**Computed minimum optical phonon frequency and transverse speed of sound for crystals of space group Pmm2**

Listed below are 10 crystals of space group Pmm2 together with their minimum optical phonon frequency and transverse speed of sound. These quantities were computed at the PBEsol level, and VASP was used for all calculations.

\begin{tabular}{lrr}
\hline
crystal & min. optical phonon at Γ (cm⁻¹) & transverse speed of sound (km/s) \\
\hline
HfTi2VN4 & 196.44 & 4.314 \\
ScCuTeS & 85.95 & 2.635 \\
BaCaZr2O6 & 84.46 & 3.550 \\
Al3BAsP3 & 79.15 & 4.201 \\
Si7Sn & 74.65 & 4.212 \\
ScAgTeS & 65.58 & 2.300 \\
ScAuTeS & 54.13 & 1.940 \\
AlGaBiP & 52.34 & 2.320 \\
Al2In2Sb3P & 39.19 & 2.347 \\
CdHgTeSe & 24.51 & 1.429 \\
\hline
\end{tabular}

Crystals with a higher transverse speed of sound tend to have a higher minimum optical phonon frequency as well. This tendency does not hold for Si7Sn and ScCuTeS. Although Si7Sn has the higher transverse speed of sound of the two (4.212 km/s against 2.635 km/s), its minimum optical phonon frequency, 74.65 cm⁻¹, is lower than that of ScCuTeS, 85.95 cm⁻¹. A further exception is found for Al2In2Sb3P and ScAgTeS. Although the transverse speed of sound of Al2In2Sb3P is higher (2.347 km/s against 2.300 km/s), its minimum optical phonon frequency is lower (39.19 cm⁻¹ against 65.58 cm⁻¹). A mean transverse speed of sound of 2.076 km/s is obtained for the 4 crystals that contain tellurium, and one of 3.491 km/s for the remaining crystals.